The values of minimum direct gap and effective electron mass shown here for 20 crystals of four elements come from r2SCAN calculations carried out in the unnamed plane-wave code.

```
crystal      structure  minimum direct gap (eV)  electron mass (mₑ)
SiGe4SnN8          R3m                      2.1               0.403
Zn3Hg2SeS4         R3m                      0.7               0.110
Sr2HfTiO6         Pmm2                      3.2               1.701
Ca6BiSbN2        Fm-3m                      0.7               0.200
Al3AgAs2Se2      P-4m2                      1.7               0.163
Hf2SiSnO8         Immm                      2.7               0.419
Cs2PtH3F3         Fmm2                      3.3               1.606
Sc4InBN6          P3m1                      1.1               0.316
AlGaP2S8            C2                      2.7               0.792
Mg2ZnCdTe4        P3m1                      1.7               0.149
Sr2H3NO6         P-62m                      3.8               2.481
SiGeN2O             Cc                      4.5               0.422
LiTa2AgS6           R3                      1.2               0.519
SnPb3Te2Se2        R3m                      0.6               0.151
LiZr2BiO6       P4/mmm                      2.9               0.467
SrZrAg2S4         Cmm2                      1.1               0.635
MgZnCd2S4         Pmmm                      0.9               0.232
Cd4Te2SeS         P3m1                      0.6               0.099
ScAlAg2O4        P-3m1                      2.8               0.509
YBiSeO2           Cmcm                      2.4               0.585
```

Of all the entries, Sr2H3NO6 comes out with the largest effective electron mass (2.481 mₑ) and Cd4Te2SeS with the smallest effective electron mass (0.099 mₑ). Crystals with a larger minimum direct gap mostly show a larger effective electron mass as well, with some exceptions. This does not hold for Hf2SiSnO8 and SrZrAg2S4. The minimum direct gap of Hf2SiSnO8 is larger (2.7 eV against 1.1 eV), but its effective electron mass of 0.419 mₑ is smaller than the 0.635 mₑ of SrZrAg2S4.